# Crystals of three elements: minimum optical phonon frequency and bulk modulus

We calculated the minimum optical phonon frequency and bulk modulus of 8 crystals of three elements with AM05, using SIESTA, and the results are listed below.

| crystal | min. optical phonon at Γ (cm⁻¹) | bulk modulus (GPa) |
|---|---|---|
| Na2NiO2 (I4/mmm) | 124.0 | 31.5 |
| MgZnSe2 (P6_3mc) | 32.3 | 50.5 |
| Hg4Se3S (P3m1) | 19.4 | 53.3 |
| Cu2PbS2 (I4/mmm) | 28.0 | 79.5 |
| InCu2Sb (P-6m2) | 112.6 | 86.6 |
| LiGa2Pd (Heusler) | 136.4 | 90.9 |
| Zr2BC (R-3m) | 198.9 | 200.0 |
| VMoH (Cm) | 166.6 | 238.9 |

The highest bulk modulus in the table belongs to VMoH (238.9 GPa). The lowest bulk modulus belongs to Na2NiO2 (31.5 GPa). On the whole, a higher bulk modulus goes with a higher minimum optical phonon frequency in this table. Expect some exceptions. The tendency does not hold for Cu2PbS2 and Na2NiO2. The bulk modulus of Cu2PbS2 is 79.5 GPa and that of Na2NiO2 is 31.5 GPa, but the minimum optical phonon frequency of Cu2PbS2 (28.0 cm⁻¹) is lower than that of Na2NiO2 (124.0 cm⁻¹).